Calculated band gap and effective hole mass of 6 crystals that contain calcium. Method EV93, program VASP. Geometries come from a relaxation with r2SCAN. Mean atomic mass comes from the formula alone.

| crystal | structure | band gap (eV) | hole mass (mₑ) | mean atomic mass (u) |
|---|---|---|---|---|
| Ca4Bi2O | I4/mmm | 0.887 | 0.20 | 84.90 |
| Ca8Bi3AsO2 | Amm2 | 1.064 | 0.25 | 75.32 |
| Ca4BiAsO | Cmcm | 1.105 | 0.26 | 65.74 |
| Ca8BiAs3O2 | Amm2 | 1.321 | 0.33 | 56.17 |
| Ca4As2O | I4/mmm | 1.403 | 0.39 | 46.59 |
| CaLa2SiO6 | R-3 | 4.083 | 1.58 | 44.20 |

Without exception, the crystals fall in the same order by band gap as by effective hole mass.